Young's modulus, bulk modulus and density of crystals of space group Cm that contain selenium

The table below lists the Young's modulus, bulk modulus and density of 9 crystals of space group Cm that contain selenium, calculated with PET-MAD-S 1.6 in UPET 0.3.1. The mean atomic mass column needs no calculation of the crystal. The formula fixes it.

```
crystal          Young's modulus (GPa)  bulk modulus (GPa)  density (g/cm³)  mean atomic mass (u)
Hf4TeSe2S5                        70.0                  45            6.503                  96.7
Zn2AlAgSeS3                       65.3                  66            4.322                  55.1
Mg3Zn2Cd3Se3S5                    53.4                  57            4.048                  58.6
Zn2Cd3TeSe4                       51.3                  49            5.524                  91.1
Zn3Cd4HgSe8                       51.1                  52            5.793                  92.4
ZnCd4SeS4                         49.2                  60            4.850                  72.2
Cd2Cu4Si2Te3Se5                   46.4                  51            5.475                  82.1
Cd7Te5SeS                         35.0                  41            5.575                 109.7
Cs3KSe6                           16.1                  12            4.043                  91.2
```

Compare the bulk modulus and mean atomic mass columns: a higher bulk modulus tends to go with a lower mean atomic mass. Cs3KSe6 and Hf4TeSe2S5 break the rule: Hf4TeSe2S5 has a higher bulk modulus (45 GPa against 12 GPa) and still a higher mean atomic mass (96.7 u against 91.2 u). Mean bulk modulus: 57 GPa for the 5 crystals that contain zinc, 37 GPa for all others. The bulk modulus ranges from 12 GPa for Cs3KSe6 up to 66 GPa for Zn2AlAgSeS3.